The table lists the density of states near the Fermi level and work function of 18 films with (100) faces, calculated with r2SCAN in VASP 6.6.1. The crystal structures had been relaxed beforehand with PBEsol.

```
crystal         crystal structure                     film  DOS within 0.2 eV of the Fermi level (states/eV per atom)  work function (eV)
HfTi2(100)                   C2/m                    4.8 Å                                                        1.6                4.26
WMo2(100)                    Fmmm                    4.7 Å                                                        1.3                3.99
TaWMo(100)                   Fmm2                    6.4 Å                                                        1.2                3.99
Hf4CdPt(100)                 C2/m                   11.3 Å                                                        1.0                4.33
RhRu5(100)                   C2/m                    6.5 Å                                                        1.0                5.20
Nb3V(100)                    Pmma                    4.8 Å                                                        0.8                3.65
CaMnSn(100)                P4/nmm                    8.9 Å                                                        0.7                3.33
Hf3Ge2(100)                P4/mbm                   14.2 Å                                                        0.7                3.92
Nb2C(100)                       –  11 Å, Nb at the surface                                                        0.6                3.28
GaMoAs(100)                  I4mm                    8.2 Å                                                        0.6                4.53
LaCu2Si2(100)              I4/mmm                    6.2 Å                                                        0.6                3.88
CoSbS(100)                 Pmn2_1                    8.9 Å                                                        0.5                4.89
Os3Sb4As2(100)                  –   9 Å, As at the surface                                                        0.5                4.93
BaAl4(100)                 I4/mmm                    9.0 Å                                                        0.4                3.50
TiNbO4(100)                  Cmmm                    6.6 Å                                                        0.4                4.66
GaIn4Te5(100)                C2/m                   18.6 Å                                                        0.4                4.42
TaWN2(100)                 Pmn2_1                    7.6 Å                                                        0.4                3.68
VO2(100)                 P4_2/mnm                    9.1 Å                                                        0.3                5.99
```

The density of states near the Fermi level does not follow the work function in any clear way here. Nearly equal in work function (4.26 eV and 4.33 eV), HfTi2(100) and Hf4CdPt(100) differ clearly in density of states near the Fermi level (1.6 states/eV per atom and 1.0 states/eV per atom). The work function ranges from 3.28 eV for Nb2C(100) to 5.99 eV for VO2(100).